Values of transverse speed of sound, elastic constant C11, mean nearest-neighbour distance and Poisson's ratio for crystals that contain gold

Listed are 10 crystals that contain gold with their transverse speed of sound, elastic constant C11, mean nearest-neighbour distance and Poisson's ratio, each calculated with EAM in LAMMPS.

```
crystal     structure  transverse speed of sound (km/s)  C11 (GPa)  mean nearest-neighbour distance (Å)  Poisson's ratio
Cu2AgAu        P4/mmm                               1.5     174.42                               2.6997            0.396
Ni3Au            R-3m                               1.8     194.55                               2.5317            0.360
MgAu3      Cu3Au type                               1.4     148.03                               2.9196            0.401
AgAu4            R-3m                               1.3     203.63                               2.8655            0.407
Fe2Ni3Au3       P-4m2                               1.6     157.34                               2.6158            0.376
CuAu           P4/mmm                               1.5     193.16                               2.7080            0.375
AgAu3      Cu3Au type                               1.4     179.15                               2.8749            0.403
FeNi2Au          R-3m                               1.7     190.25                               2.5477            0.378
CuAu7           Fm-3m                               1.3     188.52                               2.8504            0.408
AlAu3      Cu3Au type                               1.3     156.45                               2.8841            0.409
```

The mean nearest-neighbour distance and the transverse speed of sound tend to move in opposite directions across the table. The tendency does not hold for MgAu3 and AgAu4: the mean nearest-neighbour distance of MgAu3 is larger (2.9196 Å against 2.8655 Å), but its transverse speed of sound, 1.4 km/s, is higher than that of AgAu4, 1.3 km/s. The mean nearest-neighbour distance of MgAu3, 2.9196 Å, is the largest in the table, and that of Ni3Au, 2.5317 Å, is the smallest.